### Computed minimum direct gap, density and mean nearest-neighbour distance of crystals that contain copper

For 7 crystals that contain copper, minimum direct gap, density and mean nearest-neighbour distance were calculated with revPBE+D3(BJ) in CP2K and are tabulated below.

| crystal | minimum direct gap (eV) | density (g/cm³) | mean nearest-neighbour distance (Å) |
|---|---|---|---|
| GaInCu2O4 (P2/m) | 0.32 | 6.193 | 1.918 |
| Cu2O (Pn-3m) | 0.49 | 6.150 | 1.844 |
| InCuTe2 (I-42d) | 0.17 | 6.024 | 2.633 |
| GaCuTe2 (I-42d) | 0.46 | 5.984 | 2.578 |
| AlCuTe2 (I-42d) | 1.41 | 5.390 | 2.576 |
| GaCuS2 (I-42d) | 0.94 | 4.498 | 2.275 |
| K5CuSe3 (P-62m) | 0.90 | 2.725 | 2.877 |

The minimum direct gap ranges from 0.17 eV for InCuTe2 to 1.41 eV for AlCuTe2. Density and minimum direct gap tend to move in opposite directions across the table. Counter to this, the minimum direct gap of AlCuTe2 (1.41 eV) is larger than that of K5CuSe3 (0.90 eV), although AlCuTe2 has the higher density (5.390 g/cm³ against 2.725 g/cm³).